For 10 crystals of space group P3m1, the mean nearest-neighbour distances were calculated with PBE+D3(BJ), using VASP. The results are collected in the table that follows. Unlike the other columns, the mean atomic mass was not calculated but derived from each formula.

| crystal | mean nearest-neighbour distance (Å) | mean atomic mass (u) |
|---|---|---|
| AuBiSbCl | 2.653 | 140.79 |
| InAuBr4 | 2.827 | 105.23 |
| CuI | 2.592 | 95.22 |
| Ga2Ag2TeSe3 | 2.543 | 89.96 |
| ReMoTeS3 | 2.451 | 84.32 |
| NbBiC2 | 2.190 | 81.48 |
| TiNbSeS3 | 2.456 | 52.65 |
| ZnCdO2 | 2.034 | 52.45 |
| Mg2AsBr | 2.584 | 50.86 |
| LiNbO2 | 2.060 | 32.96 |

The mean nearest-neighbour distance ranges from 2.034 Å for ZnCdO2 to 2.827 Å for InAuBr4. Crystals with a larger mean nearest-neighbour distance tend, on the whole, to have a higher mean atomic mass as well.

The tendency does not hold everywhere. For Mg2AsBr, the mean nearest-neighbour distance is 2.584 Å, above the 2.451 Å of ReMoTeS3, but the mean atomic mass of Mg2AsBr, 50.86 u, is lower than that of ReMoTeS3, 84.32 u. Although their mean nearest-neighbour distances are almost equal (2.592 Å for CuI, 2.584 Å for Mg2AsBr), the two differ markedly in mean atomic mass, at 95.22 u and 50.86 u.